### Computed Young's modulus and elastic constant C11 for a set of crystals of two elements

This section reports the Young's modulus and elastic constant C11 of 9 crystals of two elements. The values were calculated with GPAW 26.7.0, using PBEsol+D3(BJ).

| crystal | structure | Young's modulus (GPa) | C11 (GPa) |
|---|---|---|---|
| GaBi | zinc blende | 56.9 | 66.83 |
| ZnTe | zinc blende | 65.0 | 77.04 |
| ZnSe | zinc blende | 76.4 | 94.17 |
| GaSb | zinc blende | 81.1 | 87.25 |
| Li2S | antifluorite | 85.5 | 91.15 |
| GaAs | wurtzite | 106.1 | 138.33 |
| LiH | rock salt | 108.6 | 109.90 |
| TeO2 | rutile | 132.3 | 185.91 |
| ZnO | rock salt | 204.5 | 287.83 |

Of the crystals listed, ZnO has the highest Young's modulus, 204.5 GPa, and GaBi has the lowest Young's modulus, 56.9 GPa. The Young's moduli roughly follow the elastic constants C11, with the higher Young's moduli found mostly among the crystals of higher elastic constant C11. A counterexample is ZnSe, whose elastic constant C11 (94.17 GPa) is higher than that of GaSb (87.25 GPa) but whose Young's modulus (76.4 GPa) is lower than the value for GaSb (81.1 GPa).